### Point defects in crystals that contain germanium: calculated maximum atomic spin moment and maximum gap near the Fermi level

For this part of the work we calculated the maximum atomic spin moment and maximum gap near the Fermi level of 7 point defects in crystals that contain germanium, using LDA as implemented in GPAW 26.7.0, and the results are collected in the table below. Structural relaxation had already been carried out with r2SCAN before these values were calculated.

```json
[
  {"crystal": "YTaGe2O8", "crystal structure": "I-4m2", "defect": "Ge vacancy (site 2 of 2), cell of 35 atoms", "max. spin moment of an atom (μB)": 0.44, "max. gap near the Fermi level (eV)": 2.779},
  {"crystal": "HfGeO4", "crystal structure": "I4_1/a", "defect": "Ge vacancy, cell of 23 atoms", "max. spin moment of an atom (μB)": 0.44, "max. gap near the Fermi level (eV)": 3.502},
  {"crystal": "SiGeO4", "crystal structure": "Pnc2", "defect": "Si vacancy, cell of 23 atoms", "max. spin moment of an atom (μB)": 0.36, "max. gap near the Fermi level (eV)": 3.119},
  {"crystal": "Si2GeSnO8", "crystal structure": "P1", "defect": "B-doped, cell of 24 atoms", "max. spin moment of an atom (μB)": 0.28, "max. gap near the Fermi level (eV)": 2.622},
  {"crystal": "SiGe5N8", "crystal structure": "I-4", "defect": "Ge vacancy (site 1 of 2), cell of 27 atoms", "max. spin moment of an atom (μB)": 0.27, "max. gap near the Fermi level (eV)": 1.562},
  {"crystal": "Si2GeN4", "crystal structure": "Imma", "defect": "C-doped, cell of 28 atoms", "max. spin moment of an atom (μB)": 0.18, "max. gap near the Fermi level (eV)": 0.941},
  {"crystal": "Zr3Ge3N8", "crystal structure": "C2", "defect": "Ga-doped, cell of 28 atoms", "max. spin moment of an atom (μB)": 0.07, "max. gap near the Fermi level (eV)": 1.597}
]
```

The mean maximum atomic spin moment of the 4 crystals that contain oxygen is 0.38 μB. The crystals that remain have a mean maximum atomic spin moment of 0.17 μB. In most cases, the crystals whose maximum atomic spin moment is larger are also those whose maximum gap near the Fermi level is larger. Against this trend, the Ge vacancy in YTaGe2O8 combines a larger maximum atomic spin moment than the Si vacancy in SiGeO4 (0.44 μB versus 0.36 μB) with a maximum gap near the Fermi level that is smaller (2.779 eV versus 3.119 eV).